## Calculated band gap and ionisation energy of films that contain selenium

For each of 18 films that contain selenium, the workflow calculated the band gap and ionisation energy with HSE06, using VASP. The results are collected in the following table. A prior relaxation with r2SCAN provided the crystal structures on which these calculations are based.

```
crystal           crystal structure    film  band gap (eV)  ionisation energy (eV)
MnSeO3(100)                    Pnma  12.0 Å          3.719                     7.0
MgZn2Se3(11-20)                P3m1   4.1 Å          3.511                     6.5
Cd3SeS2(100)                   Imm2   8.4 Å          2.547                     6.5
InAgSe2(110)                  I-42d   8.6 Å          1.986                     6.3
BeCdHgSe3(11-20)               P3m1   6.1 Å          2.323                     6.3
CdSe(10-10)                wurtzite  15.2 Å          1.916                     6.2
GaTlSe2(100)                 I4/mcm  11.9 Å          1.304                     6.2
ZnHgSe2(11-20)                  R3m   6.2 Å          2.038                     6.1
Cd4Te2SeS(11-20)                R3m  11.0 Å          1.982                     5.9
In4CdP4Se(11-20)                R3m   8.4 Å          1.919                     5.7
TlCuSe2(110)                  I-42d   8.3 Å          0.732                     5.4
Ge2TeSe(010)                     Cm   6.1 Å          1.187                     5.3
Cd2TeSe(100)                 P4/nmm   8.3 Å          1.719                     5.3
Sc2Ge2Te4Se(010)                 Cm  11.5 Å          1.781                     5.3
In2AgAsSe2(100)               I-4m2   4.3 Å          1.130                     5.1
Sc2GeTe3Se(010)                Imm2  11.6 Å          1.012                     4.9
SnPb2Te2Se(100)                Imm2   8.9 Å          1.027                     4.7
LaCuSeO(100)                 P4/nmm   8.0 Å          2.352                     4.2
```

- For most pairs of crystals in the table, the one whose ionisation energy is higher also has the larger band gap.
- The comparison between GaTlSe2(100) and LaCuSeO(100) departs from this pattern, since GaTlSe2(100) has the higher ionisation energy, 6.2 eV against 4.2 eV, while its band gap is smaller, 1.304 eV against 2.352 eV.
- The 6 crystals that contain tellurium have a mean ionisation energy of 5.2 eV, while the remaining crystals average 6.0 eV.